Crystals that contain chromium: maximum zone-centre phonon frequency without LO shift and minimum optical phonon frequency

We look at 9 crystals that contain chromium. The table gives their maximum zone-centre phonon frequency without LO shift and minimum optical phonon frequency. The values were calculated in GPAW with PBE.

| crystal | structure | max. phonon at Γ, no LO shift (cm⁻¹) | min. optical phonon at Γ (cm⁻¹) |
|---|---|---|---|
| MnCrTe2 | P4/mmm | 167 | 46 |
| LiCrAsI | P3m1 | 313 | 81 |
| LiCrAsCl | P3m1 | 318 | 100 |
| CrIr3 | Cu3Au type | 179 | 121 |
| TaCr | Cmmm | 234 | 203 |
| Cr2Al | I4/mmm | 381 | 212 |
| CrAl3 | Cu3Au type | 353 | 221 |
| NbCrCN | P3m1 | 702 | 240 |
| CrH2 | fluorite | 1357 | 1110 |

CrH2 has the highest minimum optical phonon frequency in the table, 1110 cm⁻¹. The lowest minimum optical phonon frequency belongs to MnCrTe2, with 46 cm⁻¹. Crystals with a higher maximum zone-centre phonon frequency without LO shift mostly have a higher minimum optical phonon frequency as well. LiCrAsI has a higher maximum zone-centre phonon frequency without LO shift than CrIr3 (313 cm⁻¹ against 179 cm⁻¹). Yet its minimum optical phonon frequency is lower: 81 cm⁻¹ against 121 cm⁻¹.